Below are 9 crystals that contain sulfur. For each one, the table gives density of states near the Fermi level, mean nearest-neighbour distance and Fermi velocity. The values come from r2SCAN+SOC calculations in the unnamed plane-wave code.

| crystal | DOS within 0.2 eV of the Fermi level (states/eV per atom) | mean nearest-neighbour distance (Å) | mean Fermi velocity (×10⁵ m/s) |
|---|---|---|---|
| Fe2SeS (P-6m2) | 0.9 | 2.3427 | 2.63 |
| ScS (rock salt) | 0.5 | 2.6047 | 7.47 |
| SnSF2 (P4/mmm) | 0.7 | 2.1549 | 1.58 |
| InBiS2 (P-6m2) | 0.2 | 2.7222 | 4.00 |
| HgPbTeS (P4/mmm) | 0.4 | 2.9363 | 6.41 |
| TaInS2 (P-6m2) | 0.3 | 2.5606 | 5.26 |
| NbS (NiAs type) | 0.7 | 2.5244 | 5.34 |
| Zr2S (CdI2 type) | 0.4 | 2.5854 | 3.88 |
| HgGeTeS (P4/mmm) | 0.2 | 2.8542 | 7.33 |

There is a tendency here. A larger mean nearest-neighbour distance mostly means a higher Fermi velocity. The tendency does not hold for InBiS2 and NbS. The mean nearest-neighbour distance is 2.7222 Å for InBiS2 and 2.5244 Å for NbS. The Fermi velocity is 4.00 ×10⁵ m/s for InBiS2 and 5.34 ×10⁵ m/s for NbS, so lower for InBiS2. The highest Fermi velocity in the table belongs to ScS. The lowest belongs to SnSF2. ScS and Zr2S have nearly the same mean nearest-neighbour distance: 2.6047 Å and 2.5854 Å. Their Fermi velocity differs clearly: 7.47 ×10⁵ m/s against 3.88 ×10⁵ m/s.